Calculated bulk modulus and net spin moment per atom for crystals that contain iron

The table below lists the bulk modulus and net spin moment per atom of 13 crystals that contain iron, all calculated with LDA in the unnamed plane-wave code.

| crystal | structure | bulk modulus (GPa) | net moment per atom (μB) |
|---|---|---|---|
| LaFeO3 | cubic perovskite | 219 | 0.508 |
| ZnFe2Co4Si | P4/nmm | 244 | 1.207 |
| Al3Fe5 | Cmmm | 227 | 0.389 |
| MnFe | CsCl type | 289 | 1.442 |
| BaLaFe2O6 | Fm-3m | 198 | 0.621 |
| V4FeCuO12 | P-1 | 40 | 0.278 |
| Mn4FeCo3 | P4/mmm | 253 | 1.822 |
| FeNiPt2 | P4/mmm | 264 | 1.118 |
| La2MnFeO6 | Fm-3m | 176 | 0.560 |
| FeCo | CsCl type | 248 | 2.160 |
| ZnFe2Co4Si | P4/mmm | 246 | 1.211 |
| Mn2FeCo | Pmmm | 255 | 1.532 |
| AlFe7 | I4/mmm | 228 | 1.540 |

The net spin moment per atom tends to follow the bulk modulus, being larger for most crystals whose bulk modulus is higher. FeNiPt2 and AlFe7 go against this tendency: with a bulk modulus of 264 GPa, FeNiPt2 exceeds AlFe7 (228 GPa) in this respect, yet its net spin moment per atom, 1.118 μB, is smaller than that of AlFe7, 1.540 μB. The mean bulk modulus is 158 GPa among the 4 crystals that contain oxygen and 250 GPa among those that do not.